Crystals of three elements: calculated longitudinal speed of sound and elastic constant C12

Here are the longitudinal speed of sound and elastic constant C12 I calculated for 15 crystals of three elements, using SevenNet-0 as implemented in SevenNet. The mean atomic mass is listed only for reference, since it follows from the formula rather than from the calculations.

| crystal | structure | longitudinal speed of sound (km/s) | C12 (GPa) | mean atomic mass (u) |
|---|---|---|---|---|
| MnHI | P6_3/mmc | 3.2 | 20.9 | 60.95 |
| GaAlSb2 | R3m | 3.8 | 34.5 | 85.06 |
| ZnNiTe2 | R3m | 3.0 | 37.9 | 94.82 |
| LuHS | P4/nmm | 4.3 | 71.7 | 69.35 |
| RuWO4 | I4_1md | 6.1 | 77.0 | 58.15 |
| ZrHf4Al3 | P-6m2 | 4.0 | 95.3 | 110.77 |
| Pd3PtSi8 | Pm-3m | 4.9 | 102.0 | 61.59 |
| Lu2Hf2O7 | Fd-3m | 5.6 | 104.2 | 74.45 |
| AlCo2Ag | P-6m2 | 4.7 | 135.5 | 63.18 |
| TiNb2O6 | P-3m1 | 7.0 | 148.1 | 36.63 |
| LuYO3 | P3m1 | 5.1 | 152.4 | 62.37 |
| Co3Ni3Ru2 | P4mm | 5.6 | 203.6 | 69.38 |
| Ti2MoN3 | P-3m1 | 7.9 | 210.9 | 38.95 |
| Hf2Nb3N5 | I4/mmm | 6.4 | 255.7 | 70.57 |
| ZrWN2 | P-3m1 | 6.6 | 310.1 | 75.77 |

The longitudinal speed of sound follows the elastic constant C12 fairly well, in the sense that crystals whose elastic constant C12 is higher mostly have a higher longitudinal speed of sound too. Not every pair fits, though. AlCo2Ag has an elastic constant C12 of 135.5 GPa and RuWO4 one of 77.0 GPa, so AlCo2Ag is the one with the higher elastic constant C12, and still its longitudinal speed of sound of 4.7 km/s is lower than the 6.1 km/s of RuWO4.